### Calculated density of states near the Fermi level and work function of films that contain tantalum

Each row of the table belongs to one of 10 films that contain tantalum and gives density of states near the Fermi level and work function, calculated with PBE in GPAW. The crystal structures were relaxed beforehand with another method, PBEsol.

| crystal | crystal structure | film | DOS within 0.2 eV of the Fermi level (states/eV per atom) | work function (eV) |
|---|---|---|---|---|
| Hf3Ti2Ta4(100) | – | 7 Å, Ta at the surface | 1.52 | 4.47 |
| TaRe2(110) | I4/mmm | 11.1 Å | 0.89 | 4.71 |
| TaGe2(0001) | P6_222 | 9.0 Å | 0.80 | 4.37 |
| TaWC(11-20) | P3m1 | 7.7 Å | 0.71 | 3.93 |
| TaVP2(100) | Imm2 | 9.6 Å | 0.66 | 4.70 |
| HfTaSi2(11-20) | R-3m | 3.7 Å | 0.51 | 4.29 |
| TaP4(101) | P4/mmm | 5.4 Å | 0.44 | 4.68 |
| TaWSi4(010) | Cmmm | 11.9 Å | 0.40 | 4.25 |
| Ta2NbC3(110) | I4/mmm | 8.9 Å | 0.36 | 3.51 |
| HfTaC2(110) | P4/mmm | 9.0 Å | 0.21 | 3.44 |

Crystals with a larger work function mostly have a higher density of states near the Fermi level as well, though not without exceptions. TaP4(101) runs against this: its work function is larger than that of TaWC(11-20) (4.68 eV against 3.93 eV), yet its density of states near the Fermi level, 0.44 states/eV per atom, is lower than the 0.71 states/eV per atom of TaWC(11-20). Comparing TaVP2(100) with Hf3Ti2Ta4(100) gives a further exception: the work function is larger for TaVP2(100) (4.70 eV) than for Hf3Ti2Ta4(100) (4.47 eV), but the density of states near the Fermi level is lower for TaVP2(100) (0.66 states/eV per atom) than for Hf3Ti2Ta4(100) (1.52 states/eV per atom). Of the crystals in the table, Hf3Ti2Ta4(100) has the highest density of states near the Fermi level, 1.52 states/eV per atom, and HfTaC2(110) the lowest density of states near the Fermi level, 0.21 states/eV per atom.